## Crystals with the zinc-blende structure: band gaps

Calculated values (PBEsol+D3, GPAW 26.7.0) of the band gaps for 9 crystals with the zinc-blende structure follow. Relaxation of the structures was done first, with PBEsol. The mean atomic mass is not a calculated result. It follows from the formula.

```
crystal  mean atomic mass (u)  band gap (eV)
BeTe                     68.3            3.0
MgSe                     51.6            2.4
ZnS                      48.7            2.1
BeSe                     44.0            3.7
BAs                      42.9            1.2
GaN                      41.9            1.8
AlP                      29.0            1.5
BP                       20.9            1.1
SiC                      20.0            1.3
```

Of all entries, BeSe has the largest band gap, at 3.7 eV, and BP the smallest, at 1.1 eV. Mean atomic mass and band gap tend to rise together in this table. MgSe and BeSe do not fit. The mean atomic mass is higher for MgSe (51.6 u against 44.0 u), while the band gap of MgSe is smaller (2.4 eV against 3.7 eV). BAs has a higher mean atomic mass than AlP (42.9 u against 29.0 u), yet a smaller band gap (1.2 eV against 1.5 eV). This pair is a further exception.